## Crystals of space group Cm: band gaps

The table lists the band gaps of 6 crystals of space group Cm, calculated with r2SCAN in the unnamed code. The crystal structures had been relaxed beforehand with rVV10. The mean atomic mass is not a calculated result but follows directly from the chemical formula.

```
crystal   band gap (eV)  mean atomic mass (u)
AlB2SbN2            0.4                  33.1
GaB2SbN2            0.0                  40.2
InB2SbN2            0.0                  47.7
ZrSeS               0.9                  67.4
SnSeS               0.8                  76.6
WSnSe2S2            0.0                  87.4
```

No clear relation between mean atomic mass and band gap is evident in this table. A mean band gap of 0.6 eV is found for the 3 entries that contain sulfur, as against 0.1 eV for the others.